# Table of lattice parameter a and net spin moment per atom for crystals with the Heusler structure

This table holds lattice parameter a and net spin moment per atom for 8 crystals with the Heusler structure. The values come from WC calculations run in GPAW.

| crystal | a (Å) | net moment per atom (μB) |
|---|---|---|
| VFe2Si | 5.59 | 0.198 |
| CrAlFe2 | 5.62 | 0.222 |
| TiAlFe2 | 5.78 | 0.228 |
| MnGaNi2 | 5.73 | 0.991 |
| MnAlCo2 | 5.65 | 1.005 |
| MnGaPt2 | 6.15 | 1.007 |
| MnGaPd2 | 6.12 | 1.011 |
| MnInNi2 | 5.97 | 1.035 |

Crystals with a larger net spin moment per atom mostly have a larger lattice parameter a as well. An exception appears with MnAlCo2 (net spin moment per atom 1.005 μB, lattice parameter a 5.65 Å) and TiAlFe2 (net spin moment per atom 0.228 μB, lattice parameter a 5.78 Å): the crystal with the larger net spin moment per atom, MnAlCo2, has the smaller lattice parameter a.

The 3 crystals that contain gallium have a mean lattice parameter a of 6.00 Å. The others average 5.72 Å. The lattice parameter a grows steadily along MnGaNi2 5.73 Å, MnGaPd2 6.12 Å, MnGaPt2 6.15 Å, where a single element is replaced by the next one down its group. For the lattice parameter a, the two ends of the table are VFe2Si at 5.59 Å and MnGaPt2 at 6.15 Å.